## Distance to the site's neighbours and change in volume per atom for germanium-doped crystals, as calculated

Calculations with r2SCAN in the unnamed plane-wave code give the distance to the site's neighbours and change in volume per atom for the 9 germanium-doped crystals in the table below.

<table>
<tr><th>crystal</th><th>crystal structure</th><th>defect</th><th>mean distance to neighbours (Å)</th><th>change in volume (%)</th></tr>
<tr><td>Cu2Sb</td><td>P4/nmm</td><td>Ge-doped, cell of 24 atoms</td><td>2.652</td><td>-1.9</td></tr>
<tr><td>CdSnO3</td><td>Pnma</td><td>Ge-doped, cell of 40 atoms</td><td>1.943</td><td>-1.9</td></tr>
<tr><td>Al3In3Sb5As</td><td>Pmm2</td><td>Ge-doped, cell of 24 atoms</td><td>2.649</td><td>-0.7</td></tr>
<tr><td>LaOs4As12</td><td>Im-3</td><td>Ge-doped, cell of 34 atoms</td><td>2.557</td><td>0.2</td></tr>
<tr><td>Cu2HgSiTe4</td><td>I-42m</td><td>Ge-doped, cell of 40 atoms</td><td>2.635</td><td>0.5</td></tr>
<tr><td>Ni3Pd2Pt3Si4</td><td>Pm</td><td>Ge-doped, cell of 24 atoms</td><td>2.474</td><td>1.1</td></tr>
<tr><td>CaC2</td><td>C2/m</td><td>Ge-doped, cell of 72 atoms</td><td>1.738</td><td>1.3</td></tr>
<tr><td>Zn2PN3</td><td>Cmc2_1</td><td>Ge-doped, cell of 36 atoms</td><td>1.837</td><td>1.8</td></tr>
<tr><td>Li2PNO2</td><td>Cmc2_1</td><td>Ge-doped, cell of 36 atoms</td><td>1.787</td><td>3.1</td></tr>
</table>

If we compare two crystals, the one with the larger distance to the site's neighbours will in most cases have the smaller change in volume per atom. Ge-doped Cu2HgSiTe4 and Ge-doped CdSnO3 go against this. Although Ge-doped Cu2HgSiTe4 has the larger distance to the site's neighbours of the two (2.635 Å and 1.943 Å), its change in volume per atom of 0.5 % is larger than the -1.9 % of Ge-doped CdSnO3. Take Ge-doped Cu2Sb and Ge-doped Cu2HgSiTe4: their distances to the site's neighbours (2.652 Å and 2.635 Å) are close, while their changes in volume per atom (-1.9 % and 0.5 %) are clearly apart.